Survey of crystals of space group Cm with respect to volume per atom, density and band gap

Calculations with PW91 in SIESTA were carried out for 6 crystals of space group Cm. The table gives the resulting volume per atom, density and band gap. The mean atomic mass listed in the table is not a result of the calculations but follows directly from the chemical formula.

```
crystal   volume per atom (Å³)  density (g/cm³)  mean atomic mass (u)  band gap (eV)
TiCrCO                    9.69            5.476                    32          0.000
Ni7IrSi8                 12.69            6.771                    52          0.000
Al4As3P                  23.06            3.273                    45          1.523
Ga4As3P                  23.30            4.762                    67          0.415
SiSn                     28.20            4.322                    73          0.000
In4As3P                  29.02            5.115                    89          0.000
```

At the two ends of the range in density are Al4As3P, with 3.273 g/cm³, and Ni7IrSi8, with 6.771 g/cm³. Across the table, the band gap tends to decrease as the density increases, though not in every case. One departure from the trend concerns Ga4As3P and SiSn. With a density of 4.762 g/cm³, Ga4As3P lies above SiSn at 4.322 g/cm³, but its band gap, 0.415 eV, is larger than that of SiSn, 0.000 eV. Along the series Al4As3P 3.273 g/cm³, Ga4As3P 4.762 g/cm³, In4As3P 5.115 g/cm³, in which a single element is exchanged for the one below it in its group, the density becomes larger at each step.